Computed Debye temperature and mean nearest-neighbour distance for crystals of space group P3m1 that contain lead

For 8 crystals of space group P3m1 that contain lead, the Debye temperature and mean nearest-neighbour distance given below were obtained from SevenNet-l3i5 calculations carried out in SevenNet.

```
crystal	elastic Debye temperature (K)	mean nearest-neighbour distance (Å)
Si7PbC8	711.9	1.92
Si5SnPbC5	444.9	1.99
Si11Pb	372.4	2.41
Zr2HfPb3O9	329.7	2.13
Pb3TeSeS	176.6	3.10
GeSnPbC	162.8	2.40
Si3Pb4C	146.1	2.51
GeSnPb2	89.9	2.81
```

Mean nearest-neighbour distance and Debye temperature are negatively correlated in this set: crystals whose mean nearest-neighbour distance is larger mostly have a lower Debye temperature. Pb3TeSeS and Si3Pb4C run counter to this tendency. With 3.10 Å, Pb3TeSeS has a larger mean nearest-neighbour distance than Si3Pb4C with 2.51 Å, but a higher Debye temperature: 176.6 K compared with 146.1 K. The 4 crystals that contain silicon have a mean Debye temperature of 418.8 K, compared with 189.8 K for the others.